For 11 crystals of space group P-4m2 I calculated elastic constant C13, maximum zone-centre phonon frequency without LO shift and elastic constant C33 with PET-OMat-S. The runs were done in UPET 0.3.1, and the results are in the table.

| crystal | C13 (GPa) | max. phonon at Γ, no LO shift (cm⁻¹) | C33 (GPa) |
|---|---|---|---|
| FeNi3CuPt3 | 151.71 | 251.47 | 268.7 |
| KCuMoN2 | 19.70 | 464.73 | 95.0 |
| V2Cu3Ir3 | 171.60 | 258.52 | 317.4 |
| Mn2CuAuAs2 | 60.25 | 208.10 | 109.4 |
| Fe2PCl | 0.46 | 299.05 | 210.2 |
| ScTaFe3Pt3 | 80.66 | 246.37 | 163.3 |
| KLiMoN2 | 23.57 | 652.23 | 84.0 |
| Mn3Co3Ni2N2 | 32.96 | 631.46 | 204.8 |
| KVCuN2 | 24.22 | 523.45 | 114.2 |
| Hf2CoNi3Si4 | 151.75 | 506.31 | 260.4 |
| LiInTe2 | 19.50 | 301.63 | 30.7 |

The highest elastic constant C13 in the table belongs to V2Cu3Ir3 (171.60 GPa), the lowest to Fe2PCl (0.46 GPa). Crystals with a higher elastic constant C33 tend to have a higher elastic constant C13 as well, though not without exceptions. Fe2PCl goes against this: its elastic constant C33 is higher than that of Mn2CuAuAs2 (210.2 GPa against 109.4 GPa), yet its elastic constant C13 is lower (0.46 GPa against 60.25 GPa).